### Films with (110) faces: surface energy and mean nearest-neighbour distance

The surface energy and mean nearest-neighbour distance of 16 films with (110) faces were calculated with SevenNet-0+D3(BJ) in SevenNet and are gathered in the table that follows.

```
crystal           crystal structure    film  surface energy (J/m²)  mean nearest-neighbour distance (Å)
CsF(110)                  rock salt  12.6 Å                    0.4                               2.8996
Cs2TiBr2Cl4(110)               Imm2   6.0 Å                    0.1                               2.6693
ScNiSb(110)            half-Heusler   6.4 Å                    1.6                               2.5456
GaCuTe2(110)                  I-42d   4.2 Å                    0.4                               2.5435
InP(110)                zinc blende   4.2 Å                    0.7                               2.5369
MgSnP2(110)                   I-42d   6.3 Å                    0.8                               2.4881
SnS2(110)                      Pa-3   6.8 Å                    0.2                               2.4104
LaOF(110)              half-Heusler  10.2 Å                    0.9                               2.3896
Ba3ZnN2O(110)                P4/mmm   8.6 Å                    0.5                               2.2841
ZrNF(110)              half-Heusler   7.3 Å                    0.8                               2.0801
GaAlN2(110)                  P4/mmm   8.3 Å                    1.3                               2.0276
Mg2As2O7(110)                  C2/m   5.1 Å                    0.8                               1.7671
HfSiO4(110)                I4_1/amd   9.4 Å                    1.6                               1.7208
Sc2Si2O7(110)                  C2/m  10.2 Å                    1.1                               1.7165
SiGeO4(110)                  C222_1  10.0 Å                    1.2                               1.6628
SiO2(110)                    C222_1  13.0 Å                    1.7                               1.5985
```

On the whole, the surface energy runs against the mean nearest-neighbour distance. Where the mean nearest-neighbour distance is larger, the surface energy is usually lower. Compare ScNiSb(110) with ZrNF(110). The former has the larger mean nearest-neighbour distance, 2.5456 Å against 2.0801 Å, but its surface energy is higher, 1.6 J/m² against 0.8 J/m².